Calculations with revTPSS in VASP supplied the density, mean nearest-neighbour distance and minimum direct gap shown below for 15 crystals of three elements.

```
crystal,structure,density (g/cm³),mean nearest-neighbour distance (Å),minimum direct gap (eV)
Li2ClF,P4/mmm,2.19,2.31,6.8
KMgP,P4/nmm,2.07,2.90,1.9
K3NbO8,I-42m,2.96,1.86,2.9
Mg2SnO4,spinel,4.79,2.02,2.0
NaLaS2,R-3m,3.68,2.92,3.0
KMgAs,P4/nmm,2.82,2.97,1.4
ZrPtSi,half-Heusler,9.29,2.63,1.8
ZrCoSb,half-Heusler,8.24,2.61,1.8
YPdSb,half-Heusler,7.55,2.83,1.1
Hf3TiO8,P-43m,9.21,2.00,3.5
AlInP2,P3m1,3.67,2.42,1.7
Sc2InN3,P-3m1,5.72,2.27,2.2
LuAgS2,R-3m,7.59,2.66,2.1
Al2AsP,R3m,3.05,2.40,2.2
Rb3NbO8,I-42m,3.79,1.89,3.0
```

The values give no sign of a systematic link between the minimum direct gap and the density.